The following table gives calculated values of the band gap and mean nearest-neighbour distance for 9 films that contain sodium. All calculations were carried out with LDA in CP2K 2026.2.

```
crystal        crystal structure                    film  band gap (eV)  mean nearest-neighbour distance (Å)
NaAsF6(001)                    –   8 Å, F at the surface            5.2                               1.7967
NaAsClF5(001)                  –  8 Å, Cl at the surface            3.5                               1.8657
NaAsBrF5(001)                  –  8 Å, Br at the surface            2.8                               1.8886
Na2Se(110)          antifluorite                   4.8 Å            2.0                               2.7876
NaNO2(010)                  Imm2                   8.1 Å            1.7                               1.5251
NaBiS2(11-20)               R-3m                   8.0 Å            1.6                               2.6114
NaMgSb(001)               P4/nmm                   7.6 Å            1.2                               3.0424
Na3Bi(10-10)            P6_3/mmc                   4.7 Å            0.2                               2.8533
NaAlSi(100)               P4/nmm                  10.3 Å            0.0                               2.6695
```

The values of the band gap spanned the range between NaAlSi(100), with 0.0 eV, and NaAsF6(001), with 5.2 eV. Where the band gap was larger, the mean nearest-neighbour distance was mostly smaller. One exception was NaAsClF5(001): its band gap was larger than that of NaNO2(010) (3.5 eV against 1.7 eV), yet its mean nearest-neighbour distance, 1.8657 Å, was larger than the 1.5251 Å of NaNO2(010).